**Crystals of three elements compared by minimum direct gap and formation energy**

The table lists the minimum direct gap and formation energy of 14 crystals of three elements, calculated with PBE in VASP 6.6.1. The mean atomic mass depends only on the formula and is therefore not a calculated result.

```
crystal,mean atomic mass (u),minimum direct gap (eV),formation energy (eV/atom)
Zr2TiO6 (I4/mmm),36.26,1.478,-3.15
Ga5SbP4 (Imm2),59.43,0.487,-0.33
MgTiN2 (Pnma),25.05,0.639,-1.32
ZrHfO4 (P-42_1m),55.62,3.729,-3.48
MgZn3Se4 (P3m1),67.04,1.337,-0.83
AlSbO3 (R-3c),39.35,1.891,-1.95
GeSnO4 (I4_1md),42.56,0.756,-1.58
NaLiGe2 (C2/c),43.80,0.642,0.03
MgZn2O3 (C2),33.84,1.456,-1.84
Cs3HBr2 (P-6m2),93.26,3.040,-1.26
NbInO4 (P2_1/c),45.29,2.373,-2.12
Na2NiO2 (Immm),27.33,1.025,-1.20
ScAgO2 (R3m),46.21,1.800,-2.18
GaAgO2 (R3m),52.40,0.983,-1.15
```

A larger minimum direct gap usually goes together with a lower formation energy in this table. One exception is MgZn3Se4. Its minimum direct gap is larger than that of MgTiN2 (1.337 eV against 0.639 eV), but its formation energy, -0.83 eV/atom, is higher than that of MgTiN2, -1.32 eV/atom. Cs3HBr2 and Zr2TiO6 also deviate from the trend: Cs3HBr2 has the larger minimum direct gap (3.040 eV against 1.478 eV), but its formation energy is higher (-1.26 eV/atom against -3.15 eV/atom). Of all crystals in the table, ZrHfO4 has the largest minimum direct gap, at 3.729 eV. Ga5SbP4 has the smallest, at 0.487 eV.